Calculated mean nearest-neighbour distance, interlayer binding energy and layer spacing of sheets that contain selenium

Below are calculated mean nearest-neighbour distance, interlayer binding energy and layer spacing for 14 sheets that contain selenium. The method throughout is SevenNet-l3i5+D3(BJ), and the code is SevenNet 0.13.0.

| crystal | form | mean nearest-neighbour distance (Å) | binding energy of the two layers (J/m²) | layer spacing (Å) |
|---|---|---|---|---|
| Sb2Te2Se | turned 180°, Te over Se | 2.944 | 0.210 | 11.1330 |
| Al2SeS | parallel, Se over Al | 2.389 | 0.212 | 8.0083 |
| Sb2TeSe2 | turned 180°, Se over Te | 2.904 | 0.213 | 10.8104 |
| Bi2TeSe2 | parallel, Se over Se | 2.944 | 0.216 | 10.9711 |
| In2TeSe | parallel, Se over a hollow | 2.762 | 0.253 | 8.7465 |
| Ga2SeS | parallel, Se over Ga | 2.413 | 0.296 | 7.8544 |
| GeSeS | parallel, Se over Se | 2.476 | 0.347 | 5.6784 |
| Bi2Se3 | turned 180°, Se over Bi | 2.901 | 0.350 | 9.7517 |
| BiSbSe3 | turned 180°, Se over Bi | 2.863 | 0.359 | 9.5961 |
| HfSe2 | turned 180°, Se over a deeper Se | 2.671 | 0.384 | 6.2243 |
| BiSbTe2Se | parallel, Te over Se | 3.013 | 0.413 | 9.9351 |
| MoSe2 | turned 180°, Se over Se | 2.531 | 0.426 | 6.7087 |
| MoTeSe | parallel, Se over Te | 2.601 | 0.456 | 6.9045 |
| MoSeS | parallel, S over a hollow | 2.450 | 0.516 | 6.0980 |

If you sort by layer spacing, you will see the mean nearest-neighbour distance climb along with it for most of the crystals, though not for every one. Take Al2SeS (layer spacing 8.0083 Å, mean nearest-neighbour distance 2.389 Å) and HfSe2 (layer spacing 6.2243 Å, mean nearest-neighbour distance 2.671 Å). The first has the larger layer spacing, but its mean nearest-neighbour distance is smaller, which goes against the trend. For the 4 entries that contain antimony, the mean layer spacing comes to 10.3686 Å. For all other entries it is 7.6946 Å.